Computed minimum direct gaps for crystals that contain germanium

Listed below are the minimum direct gaps of 17 crystals that contain germanium, as calculated with PBE+D3(BJ) in GPAW. All structures were first relaxed with PBEsol, and these relaxed structures were used here. The mean atomic mass is not a result of the calculations. It follows directly from the chemical formula.

| crystal | structure | minimum direct gap (eV) | mean atomic mass (u) |
|---|---|---|---|
| Li8SiGeO8 | Amm2 | 4.70 | 16 |
| Si3GeO8 | Fmm2 | 4.79 | 24 |
| Si2GeN4 | Cc | 3.52 | 26 |
| SiGeO4 | P2_1/c | 2.80 | 27 |
| MgGeO3 | R-3c | 2.64 | 29 |
| Si3Ge3N8 | P-6 | 3.28 | 30 |
| Si3Ge3N8 | R3 | 3.19 | 30 |
| MgGeN2 | R3m | 0.27 | 31 |
| Si2GeSnO8 | Cmmm | 2.55 | 31 |
| Si2GeSnO8 | P2 | 2.98 | 31 |
| Ge2SiN4 | Cc | 2.76 | 33 |
| GeO2 | I4_1/amd | 2.91 | 35 |
| Zn2SiGeN4 | P2_1 | 2.74 | 36 |
| Ge2N2O | Cmc2_1 | 3.01 | 38 |
| Ge3N4 | P6_3/m | 2.18 | 39 |
| GeSnO4 | Cmmm | 0.76 | 43 |
| Si2GeSnSe8 | P2 | 1.29 | 73 |

At the top end of the minimum direct gap range stands Si3GeO8 with 4.79 eV. The bottom end is MgGeN2 with 0.27 eV. Across the table, a lower mean atomic mass is mostly found in crystals whose minimum direct gap is larger. For Ge2N2O and MgGeO3 the tendency is reversed: minimum direct gap 3.01 eV against 2.64 eV, mean atomic mass 38 u against 29 u, so Ge2N2O has the larger minimum direct gap but the higher mean atomic mass. Averaged over the 11 crystals that contain silicon, the minimum direct gap is 3.15 eV, against 1.96 eV for the rest.